### Table of mean nearest-neighbour distance and elastic constant C11 for crystals that contain tin

This table holds calculated mean nearest-neighbour distance and elastic constant C11 for 9 crystals that contain tin, obtained with SevenNet-l3i5 in SevenNet.

\begin{tabular}{lrrr}
\hline
crystal & structure & mean nearest-neighbour distance (Å) & C11 (GPa) \\
\hline
RbLaSn2O6 & P4/mmm & 2.2191 & 261 \\
TiSnO2 & R-3m & 2.2538 & 202 \\
Ge2SnTeSe2 & P-3m1 & 2.9180 & 87 \\
GeSnSe2 & P4/mmm & 2.9437 & 89 \\
Ge2SnPb & R3m & 2.6913 & 64 \\
Zn3Sn2PbP6 & P-4m2 & 2.4506 & 106 \\
SrCaSn2O6 & P4/mmm & 2.2083 & 285 \\
Si5SnPbC5 & P3m1 & 1.9912 & 259 \\
Nb3SnPb2O9 & P4/mmm & 2.2204 & 305 \\
\hline
\end{tabular}

The mean nearest-neighbour distance ranged from 1.9912 Å for Si5SnPbC5 to 2.9437 Å for GeSnSe2. On the whole, the elastic constant C11 fell as the mean nearest-neighbour distance rose, though not in every case.

One exception was Nb3SnPb2O9: its mean nearest-neighbour distance was larger than that of Si5SnPbC5 (2.2204 Å against 1.9912 Å), yet its elastic constant C11 was higher (305 GPa against 259 GPa). A close match in mean nearest-neighbour distance between TiSnO2 and Nb3SnPb2O9, 2.2538 Å and 2.2204 Å, did not carry over to the elastic constant C11, which was 202 GPa and 305 GPa.